Calculated Drude plasma energy, volume per atom and product of resistivity and mean free path for crystals that contain ruthenium

For 9 crystals that contain ruthenium, the Drude plasma energy, volume per atom and product of resistivity and mean free path were calculated at the PBE level using VASP 6.6.1. The results are collected in the following table.

```
crystal    structure  Drude plasma energy (eV)  volume per atom (Å³)  resistivity × mean free path (×10⁻¹⁶ Ω m²)
Al2CuRu       P4/mmm                       5.5                  13.5                                       12.38
ZrCoRuSi2      I-4m2                       4.3                  14.7                                       13.64
TiTaCuRu        P4mm                       3.3                  15.1                                       20.01
CoNiRu2         P3m1                       5.7                  12.6                                        6.19
RuC2            Pmmn                       4.8                   9.8                                        8.45
NiCu2Ru         Pmm2                       4.2                  12.3                                        9.01
Ru2Ge3         P-3m1                       4.2                  16.1                                       13.69
RhRu          P4/mmm                       9.3                  13.9                                        3.80
LaRu2Si2      I4/mmm                       4.1                  18.0                                       16.17
```

- The volume per atom is largest for LaRu2Si2 and smallest for RuC2, at 18.0 Å³ and 9.8 Å³ respectively.
- A larger product of resistivity and mean free path mostly goes with a larger volume per atom in this table.
- An exception: NiCu2Ru has a larger product of resistivity and mean free path than RhRu (9.01 ×10⁻¹⁶ Ω m² and 3.80 ×10⁻¹⁶ Ω m²), but the volume per atom of NiCu2Ru, 12.3 Å³, is smaller than that of RhRu, 13.9 Å³.

As a rule, PBE gives slightly larger volumes than measured and hence slightly lower densities.